**Computed density of states near the Fermi level and work function across films with (0001) faces**

Below are 6 films with (0001) faces with their density of states near the Fermi level and work function. All values were calculated in VASP 6.6.1 at the PBE+rVV10L level. Geometries: taken from a prior relaxation with PBE.

```
crystal,crystal structure,film,DOS within 0.2 eV of the Fermi level (states/eV per atom),work function (eV)
TiAg2(0001),–,"14 Å, Ti at the surface",0.88,4.5
Hf3Sb(0001),P6_3/mmc,10.3 Å,0.76,4.2
NbGe2(0001),P6_222,4.5 Å,0.76,4.3
InAg2(0001),–,"14 Å, In at the surface",0.33,3.9
CuAg2(0001),–,"14 Å, Cu at the surface",0.32,4.4
Ag(0001),–,"14 Å, Ag at the surface",0.31,4.5
```

No clear trend links the density of states near the Fermi level to the work function here.